The table below gives the maximum atomic spin moment, surface energy, density of states near the Fermi level and work function of 9 films with (110) faces, calculated with PBE in GPAW.

```
crystal        crystal structure    film  max. spin moment of an atom (μB)  surface energy (J/m²)  DOS within 0.2 eV of the Fermi level (states/eV per atom)  work function (eV)
CoCuAuPt(110)               Pmm2   4.4 Å                               2.0                  1.258                                                      0.940                 5.1
MnGa(110)                 P4/mmm   9.6 Å                               3.2                  1.414                                                      0.677                 4.5
NiMoSi(110)         half-Heusler   9.9 Å                               0.9                  1.748                                                      1.070                 4.8
NiPt(110)                 P4/mmm  15.4 Å                               0.8                  2.026                                                      1.515                 5.3
Al2CoRh(110)              P4/mmm   4.2 Å                               0.9                  2.036                                                      0.965                 4.7
FeNi(110)                 P4/nmm   7.0 Å                               2.9                  2.301                                                      1.093                 4.5
CoRh(110)                 P4/mmm   7.5 Å                               1.9                  2.334                                                      1.640                 4.9
Fe3Co(110)                 Fm-3m   4.0 Å                               2.7                  2.338                                                      0.821                 4.7
Fe(110)                      fcc   7.4 Å                               2.8                  2.533                                                      1.369                 3.9
```

The maximum atomic spin moment ranges from 0.8 μB for NiPt(110) to 3.2 μB for MnGa(110). Crystals with a larger maximum atomic spin moment tend, on the whole, to have a smaller work function. This does not hold for CoCuAuPt(110) and Al2CoRh(110). The maximum atomic spin moment of CoCuAuPt(110) is larger, at 2.0 μB against 0.9 μB, but its work function is larger, at 5.1 eV against 4.7 eV. Taking separately the 3 crystals that contain iron, I find a mean maximum atomic spin moment of 2.8 μB, compared with 1.6 μB for the other crystals.